Results for point defects in crystals that contain gallium: maximum atomic spin moment and gap between filled and empty levels

With VASP, the maximum atomic spin moment and gap between filled and empty levels were computed at the HSEsol level for 8 point defects in crystals that contain gallium, which are collected in the following table. These calculations were performed on structures that had already been relaxed at the PBE level.

| crystal | crystal structure | defect | max. spin moment of an atom (μB) | gap between filled and empty levels (eV) |
|---|---|---|---|---|
| AlGaAg2O4 | P-3m1 | Zn-doped, cell of 32 atoms | 0.094 | 0.00 |
| AlGa5N6 | Cm | 10% Zn | 0.201 | 0.00 |
| Al2GaIn3N6 | P3m1 | Si-doped, cell of 36 atoms | 0.211 | 0.00 |
| Al3Ga2InTe6 | – | Ga vacancy, sheet, cell of 35 atoms | 0.220 | 0.22 |
| AlGa2As3 | I-4m2 | Ga vacancy, cell of 53 atoms | 0.282 | 0.41 |
| ScGaN2 | R-3m | Ga vacancy, +1% biaxial strain in the (0001) plane, cell of 27 atoms | 0.297 | 0.00 |
| Ga5InN6 | P3m1 | Ga vacancy (site 2 of 5), cell of 35 atoms | 0.607 | 0.17 |
| GaAlN2 | P3m1 | Mn-doped, cell of 32 atoms | 3.722 | 1.00 |

- Crystals with a larger gap between filled and empty levels tend to have a larger maximum atomic spin moment as well.
- One deviation is found for the Ga vacancy in Al3Ga2InTe6 and the Ga vacancy in ScGaN2. The gap between filled and empty levels is 0.22 eV for the Ga vacancy in Al3Ga2InTe6 and 0.00 eV for the Ga vacancy in ScGaN2, while the maximum atomic spin moment is 0.220 μB and 0.297 μB, so the maximum atomic spin moment of the Ga vacancy in Al3Ga2InTe6 is smaller despite its larger gap between filled and empty levels.
- Another exception is given by the Ga vacancy in AlGa2As3 and the Ga vacancy in Ga5InN6. Although the gap between filled and empty levels of the Ga vacancy in AlGa2As3 is larger than that of the Ga vacancy in Ga5InN6 (0.41 eV against 0.17 eV), the maximum atomic spin moment of the Ga vacancy in AlGa2As3 is smaller (0.282 μB against 0.607 μB).